The following table gives density and volume per atom for 16 crystals of two elements. These are calculated values, obtained with VASP 6.6.1 at the revTPSS level. The mean atomic mass is not a calculated result: it follows directly from the chemical formula.

```
crystal,structure,density (g/cm³),volume per atom (Å³),mean atomic mass (u)
AgAu,P4/mmm,15.1,16.80,152.42
PbSe,rock salt,8.1,29.31,143.09
Te2Br,antifluorite,5.8,31.73,111.70
YTe,rock salt,6.2,28.82,108.25
PrZn,CsCl type,7.3,23.56,103.14
GaSb,zinc blende,5.6,28.62,95.74
InAs,wurtzite,5.5,28.53,94.87
TaS2,CdI2 type,6.8,19.88,81.69
GaAs,wurtzite,5.3,22.74,72.32
Mg3Sb2,P-3m1,4.0,26.34,63.29
ScCu,rock salt,4.8,18.76,54.25
MgSe,zinc blende,3.2,26.55,51.64
ZnS,wurtzite,4.1,19.76,48.72
NiP,zinc blende,4.8,15.49,44.83
GaF,zinc blende,3.4,21.58,44.36
CuO,P4/mmm,6.0,11.03,39.77
```

For density, the extremes are AgAu at 15.1 g/cm³ and MgSe at 3.2 g/cm³, the former being the highest and the latter the lowest in the table. Crystals whose density is higher mostly show a higher mean atomic mass as well.

This does not hold for every pair. CuO has the higher density (6.0 g/cm³ against 4.0 g/cm³ for Mg3Sb2), yet its mean atomic mass is lower: 39.77 u against 63.29 u. Mg3Sb2 is the less dense of the two despite its heavier atoms, because they take up more room: 26.34 Å³ per atom against 11.03 Å³ for CuO.